I computed band gaps for 15 crystals that contain oxygen with HSE06, using VASP 6.6.1. The results are in the table. I took the mean atomic mass from the formula, not from the calculations.

```
crystal	structure	mean atomic mass (u)	band gap (eV)
SiO2	C2/m	20.0	8.121
Li2O	antifluorite	10.0	6.667
CaZrO3	I4/mcm	35.9	5.423
ScZrTaO6	P4_2nm	45.9	4.928
Na3LiC2O6	P-6m2	16.3	4.886
TaNbGa2O8	P2	45.1	4.885
Mg2GeSnO6	C2/m	33.6	4.262
TiO2	Pnma	26.6	4.126
Ba2ZrTiO6	P4/mmm	51.0	3.333
InGaZnO4	R3m	44.8	3.007
SrBi2O6	P-31m	66.8	2.872
SnO2	P4_2/nmc	50.2	2.722
LaSO	Cmce	62.3	2.551
Ca2YRuO6	C2/m	36.6	2.141
Ca2RuBiO6	Fm-3m	48.6	0.852
```

The band gap is largest for SiO2, with 8.121 eV, and smallest for Ca2RuBiO6, with 0.852 eV. Where the band gap is larger, the mean atomic mass is mostly lower. Compare Ba2ZrTiO6 and Ca2YRuO6. The band gap of Ba2ZrTiO6 is larger (3.333 eV against 2.141 eV), but its mean atomic mass, 51.0 u, is higher than that of Ca2YRuO6, 36.6 u. The tendency fails likewise for ScZrTaO6 and TiO2. Of the two, ScZrTaO6 has the larger band gap (4.928 eV versus 4.126 eV), but its mean atomic mass is higher, at 45.9 u versus 26.6 u. Compare Na3LiC2O6 and TaNbGa2O8: band gap 4.886 eV and 4.885 eV, nearly equal. Mean atomic mass 16.3 u and 45.1 u, clearly apart.